This table collects 9 point defects in crystals that contain germanium. Their outward shift of the neighbours and maximum shift of a host atom were calculated with the chgnet package at the CHGNet 0.3.0 level.

\begin{tabular}{lrrrr}
\hline
crystal & crystal structure & defect & mean outward shift of neighbours (Å) & max. shift of a host atom (Å) \\
\hline
Si5GeN8 & Pm & N vacancy (site 1 of 8), cell of 27 atoms & -0.1 & 0.46 \\
Si3Ge3N8 & Pm & Ge vacancy (site 2 of 3), cell of 27 atoms & 0.0 & 0.18 \\
GeO2 & P4\_2/mnm & Ge vacancy, −2\% biaxial strain in the (001) plane, cell of 23 atoms & 0.0 & 0.07 \\
Si9Ge & Cm & Si vacancy (site 6 of 9), cell of 29 atoms & -0.6 & 2.32 \\
Si3GeO8 & Cmmm & Si vacancy (site 1 of 2), cell of 23 atoms & 0.1 & 0.17 \\
Si2GeN4 & Imma & Ge vacancy, cell of 27 atoms & 0.1 & 0.11 \\
SiGe & P3m1 & Si vacancy (site 1 of 6), cell of 47 atoms & -0.2 & 0.20 \\
WMoSi3Ge & P4mm & Si vacancy (next to 1 Ge, 4 Mo, 4 Si and 1 W), cell of 23 atoms & -0.1 & 0.37 \\
Co2GeO4 & spinel & Co-on-Ge antisite, cell of 28 atoms & 0.1 & 0.15 \\
\hline
\end{tabular}

Of all entries, the Ge vacancy in GeO2 has the smallest maximum shift of a host atom and the Si vacancy in Si9Ge the largest, at 0.07 Å and 2.32 Å respectively. On the whole, outward shift of the neighbours and maximum shift of a host atom move in opposite directions here: a larger outward shift of the neighbours usually comes with a smaller maximum shift of a host atom. The trend does not hold for the Si vacancy in Si3GeO8 and the Ge vacancy in GeO2. The Si vacancy in Si3GeO8 has a larger outward shift of the neighbours than the Ge vacancy in GeO2 (0.1 Å and 0.0 Å). Its maximum shift of a host atom of 0.17 Å is still larger than the 0.07 Å of the Ge vacancy in GeO2.